### Band gaps calculated for crystals that contain lithium

The following table contains band gaps for 13 crystals that contain lithium. The values were calculated with PySCF at the HSE06 level. Structural relaxation was carried out in advance with PBEsol. Mean atomic masses are obtained from the formulas alone and were not calculated.

```json
[
  {"crystal": "Li3Bi (Fm-3m)", "band gap (eV)": 0.75, "mean atomic mass (u)": 57.45},
  {"crystal": "LiInTe2 (P3m1)", "band gap (eV)": 0.53, "mean atomic mass (u)": 94.24},
  {"crystal": "LiI (NiAs type)", "band gap (eV)": 5.27, "mean atomic mass (u)": 66.92},
  {"crystal": "Li2BrCl (Pmc2_1)", "band gap (eV)": 6.51, "mean atomic mass (u)": 32.31},
  {"crystal": "Li2CuBr3 (P-3m1)", "band gap (eV)": 3.29, "mean atomic mass (u)": 52.86},
  {"crystal": "CaLiF3 (cubic perovskite)", "band gap (eV)": 9.33, "mean atomic mass (u)": 20.80},
  {"crystal": "Li2CuI3 (P-3m1)", "band gap (eV)": 2.67, "mean atomic mass (u)": 76.35},
  {"crystal": "Li2S (antifluorite)", "band gap (eV)": 4.67, "mean atomic mass (u)": 15.31},
  {"crystal": "BaLiAs (P-6m2)", "band gap (eV)": 1.22, "mean atomic mass (u)": 73.06},
  {"crystal": "LiGaTe2 (I-42d)", "band gap (eV)": 2.37, "mean atomic mass (u)": 82.97},
  {"crystal": "BaLiF3 (cubic perovskite)", "band gap (eV)": 8.71, "mean atomic mass (u)": 40.25},
  {"crystal": "LiAgSe (half-Heusler)", "band gap (eV)": 0.53, "mean atomic mass (u)": 64.59},
  {"crystal": "LiCl (wurtzite)", "band gap (eV)": 7.19, "mean atomic mass (u)": 21.20}
]
```

Where the mean atomic mass is higher, the band gap is, as a rule, smaller. This tendency is not followed by BaLiF3 and Li2S. Although BaLiF3 has the higher mean atomic mass (40.25 u against 15.31 u), its band gap is larger (8.71 eV against 4.67 eV).